This record gives calculated work function and density of states near the Fermi level for 10 films that contain sulfur. The calculations were run in the unnamed code with r2SCAN. The structures were not relaxed in these runs. They had been relaxed earlier with PBE.

```
crystal         crystal structure                   film  work function (eV)  DOS within 0.2 eV of the Fermi level (states/eV per atom)
V2SO3(100)                      –  9 Å, S at the surface                6.23                                                      0.277
ZnCuS2(11-20)                P3m1                  5.6 Å                5.98                                                      0.468
ZnCu2PbS4(100)                I-4                 13.9 Å                5.59                                                      0.634
CoMo2S4(001)                 C2/m                 10.8 Å                5.27                                                      0.717
CuAsS(010)                   Pnma                  3.8 Å                5.15                                                      0.165
Cd3TeS2(11-20)              P-3m1                  6.0 Å                5.01                                                      0.360
TaTeS(001)                  F-43m                 16.0 Å                4.77                                                      0.506
ReMoTe2S2(110)               Imm2                 15.3 Å                4.73                                                      0.299
Nb4PC2S(11-20)              P-6m2                  6.6 Å                4.10                                                      0.648
NaY2ScS4(010)                C2/m                  9.7 Å                2.46                                                      0.412
```

V2SO3(100) came out with the largest work function, 6.23 eV. At the other end, NaY2ScS4(010) gave 2.46 eV. No clear relation between the density of states near the Fermi level and the work function was found in this table. The mean work function was 5.57 eV among the 3 crystals that contain copper and 4.65 eV among the rest.